Computed distance to the site's neighbours, density of states near the Fermi level and change in volume per atom for a set of point defects in crystals that contain scandium

Here we look at 9 point defects in crystals that contain scandium. For each of them the table gives the distance to the site's neighbours, density of states near the Fermi level and change in volume per atom, calculated with PBE in VASP.

```
crystal    crystal structure                      defect  mean distance to neighbours (Å)  DOS within 0.4 eV of the Fermi level (states/eV per atom)  change in volume (%)
ScCu               CsCl type   W-doped, cell of 32 atoms                             2.69                                                       0.89                  -1.5
ScZr                    P3m1                        5% W                             3.15                                                       1.36                  -1.4
ScAlAs2                 R-3m                       25% S                             2.74                                                       0.38                  -1.3
ScCo3B2               P6/mmm                     16.7% C                             1.96                                                       0.54                  -0.9
ScTi3N4                Pm-3m  Al-doped, cell of 32 atoms                             2.09                                                       0.38                  -0.5
ScRu3C                 Pm-3m                      25% Hf                             2.86                                                       0.56                   0.0
ScHf2Nb                 Pmm2                    12.5% Na                             3.16                                                       1.05                   0.5
Sc3Ta3Cd2              P-4m2  Zr-doped, cell of 32 atoms                             3.05                                                       0.94                   0.7
ScCu2                 I4/mmm  Ag-doped, cell of 27 atoms                             2.79                                                       0.41                   1.5
```

If we compare the density of states near the Fermi level with the distance to the site's neighbours, we see a general tendency for a higher density of states near the Fermi level to come with a larger distance to the site's neighbours. We should not read too much into this tendency. For ScCo3B2 with 16.7% C the density of states near the Fermi level is 0.54 states/eV per atom and for ScAlAs2 with 25% S it is 0.38 states/eV per atom, so ScCo3B2 with 16.7% C has the higher density of states near the Fermi level. Its distance to the site's neighbours, however, is smaller, at 1.96 Å against 2.74 Å. The distance to the site's neighbours of ScHf2Nb with 12.5% Na, 3.16 Å, is the largest in the table, while that of ScCo3B2 with 16.7% C, 1.96 Å, is the smallest.